The table below lists the layer spacing and mean nearest-neighbour distance of 20 sheets that contain sulfur, all calculated with PET-OMat-S+D3(BJ) in UPET.

```
crystal                               form  layer spacing (Å)  mean nearest-neighbour distance (Å)
Sb4Te4SeS                         2 layers             9.7405                                2.895
Bi4Se5S                           2 layers             9.5058                                2.885
InSbS                             4 layers             5.4767                                2.639
Sn2SeS3                           4 layers             5.9378                                2.605
HfSeS               turned 180°, Se over S             6.5419                                2.583
ZrHfSeS3                          2 layers             5.8523                                2.562
Zr2Hf3SeS9                        2 layers             5.7874                                2.550
ZrHfS4                            3 layers             5.7278                                2.542
MoTeS           parallel, Te over a hollow             6.3466                                2.515
GeSeS               turned 180°, S over Se             6.5399                                2.478
MoSeS                             3 layers             6.2504                                2.443
PtSeS               turned 180°, Se over S             5.9710                                2.442
As4Se3S3                          2 layers             6.5246                                2.427
Mo2SeS3                           3 layers             6.2118                                2.419
WS2                               2 layers             6.1516                                2.409
Ga3SeS2                           3 layers             7.7985                                2.370
GaS                               2 layers             7.6905                                2.345
ScGaS3      turned 180°, S over a deeper S             8.9329                                2.343
ZrS3                              2 layers             8.7804                                2.339
MnS2                              2 layers             5.7648                                2.228
```

Plotting layer spacing against mean nearest-neighbour distance for this table would show a scatter without a clear trend. The mean layer spacing is 8.1406 Å for the 3 crystals that contain gallium and 6.6536 Å for those that do not.